### Calculated minimum direct gaps of crystals of three elements

For 6 crystals of three elements, we report the minimum direct gaps as obtained from calculations with HSE06, run in the unnamed plane-wave code. The calculations start from crystal structures that had previously been relaxed with r2SCAN. The mean atomic mass listed here follows from the formula and is therefore independent of the calculations.

| crystal | minimum direct gap (eV) | mean atomic mass (u) |
|---|---|---|
| YAuO2 (P6_3/mmc) | 3.650 | 79.5 |
| HfSF2 (P4/mmm) | 2.623 | 62.1 |
| HfGe3O8 (Immm) | 3.560 | 43.7 |
| ZrSF2 (P4/mmm) | 2.138 | 40.3 |
| Nb2MoO8 (Cmm2) | 2.954 | 37.3 |
| TiSF2 (P4/mmm) | 0.713 | 29.5 |

In general, the minimum direct gap follows the mean atomic mass: where the mean atomic mass is higher, the minimum direct gap is usually larger too. One departure from this trend is HfSF2: its mean atomic mass of 62.1 u is higher than that of HfGe3O8 (43.7 u), yet its minimum direct gap, 2.623 eV, is smaller than the 3.560 eV of HfGe3O8. Taken together, the 3 crystals in the table that contain sulfur reach a mean minimum direct gap of 1.825 eV, while the others average 3.388 eV.